We calculated the formation energy and mean nearest-neighbour distance for 6 crystals that contain hafnium using r2SCAN+rVV10+SOC in the unnamed code, and the results are gathered in the table. The mean atomic mass in the table is taken from the formula, not from the calculations.

```
crystal,structure,formation energy (eV/atom),mean atomic mass (u),mean nearest-neighbour distance (Å)
CaHfF6,Fm-3m,-4.1375,41.57,2.0288
Hf4CN3,I4/mmm,-1.8191,96.00,2.2527
Hf3C2N,I4/mmm,-1.4874,95.58,2.2840
Hf5TiTe6,P-62m,-0.7820,142.16,2.8525
HfTiTe2,P-62m,-0.7539,120.39,2.8314
HfTi2Te3,P-62c,-0.7478,109.50,2.8102
```

- At −0.7478 eV/atom, HfTi2Te3 tops the table in formation energy, while CaHfF6 sits at the bottom with −4.1375 eV/atom.
- The mean nearest-neighbour distance mostly follows the formation energy. Crystals whose formation energy is higher generally show a larger mean nearest-neighbour distance.
- A case that breaks the pattern is HfTi2Te3. Its formation energy of −0.7478 eV/atom is higher than the −0.7820 eV/atom of Hf5TiTe6, and yet its mean nearest-neighbour distance, at 2.8102 Å, is smaller than the 2.8525 Å of Hf5TiTe6.